Poisson's ratio, longitudinal speed of sound, volume per atom and transverse speed of sound of crystals with the cubic perovskite structure

The table below lists the Poisson's ratio, longitudinal speed of sound, volume per atom and transverse speed of sound of 8 crystals with the cubic perovskite structure. All values were calculated with LAK in VASP.

| crystal | Poisson's ratio | longitudinal speed of sound (km/s) | volume per atom (Å³) | transverse speed of sound (km/s) |
|---|---|---|---|---|
| KHgCl3 | 0.371 | 3.466 | 30.269 | 1.57 |
| PbZrO3 | 0.281 | 5.943 | 14.743 | 3.28 |
| SrZrO3 | 0.256 | 7.488 | 14.559 | 4.29 |
| SrPbO3 | 0.267 | 5.383 | 15.645 | 3.04 |
| HfPbO3 | 0.272 | 5.486 | 14.258 | 3.07 |
| LiSrH3 | 0.104 | 6.159 | 11.125 | 4.09 |
| TiGeO3 | 0.291 | 8.081 | 11.870 | 4.39 |
| SrHfO3 | 0.248 | 6.567 | 14.065 | 3.80 |

When the crystals were compared, those with a higher transverse speed of sound mostly had a smaller volume per atom. The trend was broken by SrZrO3 and SrHfO3: although the transverse speed of sound of SrZrO3 (4.29 km/s) was higher than that of SrHfO3 (3.80 km/s), its volume per atom (14.559 Å³) was larger than that of SrHfO3 (14.065 Å³).